Table of effective electron mass, lattice parameter a and density for crystals of space group R-3

The table below lists the effective electron mass, lattice parameter a and density I have calculated so far for 6 crystals of space group R-3, using revTPSS in VASP.

| crystal | electron mass (mₑ) | a (Å) | density (g/cm³) |
|---|---|---|---|
| LaScB2S6 | 1.0 | 6.153 | 3.0 |
| ScInB2S6 | 0.8 | 6.005 | 3.2 |
| LiTaO3 | 2.7 | 5.225 | 7.0 |
| Li2TaNbO6 | 0.6 | 5.204 | 5.9 |
| Li2TaSbO6 | 0.6 | 5.182 | 6.4 |
| Li2TaVO6 | 0.6 | 5.056 | 5.7 |

The lattice parameter a of LiTaO3, 5.225 Å, is close to that of Li2TaNbO6, 5.204 Å. The effective electron mass is not, since I get 2.7 mₑ and 0.6 mₑ. As far as I can see, the effective electron mass tends to follow the lattice parameter a: where the lattice parameter a is larger, the effective electron mass is usually larger too. The trend does not hold for LaScB2S6 and LiTaO3. Although the lattice parameter a of LaScB2S6 is larger (6.153 Å compared with 5.225 Å), its effective electron mass of 1.0 mₑ is smaller than the 2.7 mₑ of LiTaO3.